## Computed net spin moment per atom and density of states near the Fermi level of films that contain iron

For 9 films that contain iron, the net spin moment per atom and density of states near the Fermi level given here were obtained from calculations with PBE, performed in GPAW 26.7.0. The atomic positions and cell shapes were taken from earlier relaxations carried out with PBEsol.

```
crystal,crystal structure,film,net moment per atom (μB),DOS within 0.2 eV of the Fermi level (states/eV per atom)
Fe3Pt(111),–,"11 Å, Fe at the surface",2.123,1.2
FeCo2Pt(110),Pmmm,6.3 Å,1.673,1.1
FeCo3(110),Pmmm,4.0 Å,1.950,1.0
FePt(101),P4/mmm,4.4 Å,1.813,1.0
Fe2TeSe(11-20),P-6m2,5.8 Å,0.859,1.0
FeNi(101),–,"10 Å, Fe at the surface",1.639,0.9
Fe3Ni5Pt2(101),–,"10 Å, Pt at the surface",1.153,0.8
AlFeCo2(110),Heusler,6.0 Å,1.213,0.8
NbZn2Fe(110),P4/mmm,7.7 Å,0.605,0.6
```

The largest net spin moment per atom in the table belongs to Fe3Pt(111), with 2.123 μB. The smallest net spin moment per atom is that of NbZn2Fe(110), with 0.605 μB. The table shows a tendency for the net spin moment per atom to increase along with the density of states near the Fermi level, such that crystals with a higher density of states near the Fermi level mostly have a larger net spin moment per atom. FeCo2Pt(110) and FeCo3(110) do not follow the tendency. The density of states near the Fermi level is 1.1 states/eV per atom for FeCo2Pt(110) and 1.0 states/eV per atom for FeCo3(110), so higher for FeCo2Pt(110), while the net spin moment per atom of FeCo2Pt(110) (1.673 μB) is smaller than that of FeCo3(110) (1.950 μB). A further exception is found for Fe2TeSe(11-20) and FeNi(101): Fe2TeSe(11-20) has the higher density of states near the Fermi level of the two (1.0 states/eV per atom against 0.9 states/eV per atom), yet its net spin moment per atom of 0.859 μB is smaller than that of FeNi(101) (1.639 μB).